## A data brief on crystals that contain indium: band gaps

Listed here are 8 crystals that contain indium together with their band gaps. The values come from WC calculations run in SIESTA. Structural relaxation was done beforehand, with PBEsol. Mean atomic masses are derived from the formulas and are not outputs of the calculations.

```
crystal   structure  band gap (eV)  mean atomic mass (u)
InTe         I4/mcm            0.0                   121
InPtSn        I-4m2            0.0                   143
Zr3InCN3     P4/mmm            0.0                    55
In4Au        I4_1/a            0.0                   131
Ga2InN3        P3m1            0.5                    49
Sc2InN3        Immm            1.1                    41
AlInP2         P3m1            1.4                    51
Al3InN4        P3m1            1.5                    31
```

In most cases, a crystal whose mean atomic mass is higher has a smaller band gap. Compare AlInP2 with Ga2InN3: the mean atomic mass is 51 u for AlInP2 and 49 u for Ga2InN3, so AlInP2 has the higher mean atomic mass. Its band gap, however, is larger, 1.4 eV against 0.5 eV.